Calculated longitudinal speed of sound and formation energy for crystals of space group R-3m that contain platinum

Here are 9 crystals of space group R-3m that contain platinum with their longitudinal speed of sound and formation energy. The values were calculated with PET-OMAD-S, using UPET.

| crystal | longitudinal speed of sound (km/s) | formation energy (eV/atom) |
|---|---|---|
| Pd5Pt3 | 4.4 | -0.041 |
| NaPt4Sb2 | 2.6 | -0.288 |
| Cu2AgPt | 4.3 | -0.018 |
| Cu5Pt3 | 4.4 | -0.135 |
| Al4CuPt | 5.2 | -0.510 |
| NaPt2S3 | 2.9 | -0.645 |
| NbPt | 4.5 | -0.347 |
| Ag5Pt3 | 4.0 | 0.000 |
| AuPt | 3.6 | 0.035 |

Of the crystals in the table, Al4CuPt has the highest longitudinal speed of sound (5.2 km/s) and NaPt4Sb2 the lowest longitudinal speed of sound (2.6 km/s). In this table the longitudinal speed of sound and the formation energy show no clear relation to each other. Averaged over the 3 crystals that contain copper, the longitudinal speed of sound is 4.6 km/s. For the remaining crystals the mean is 3.7 km/s.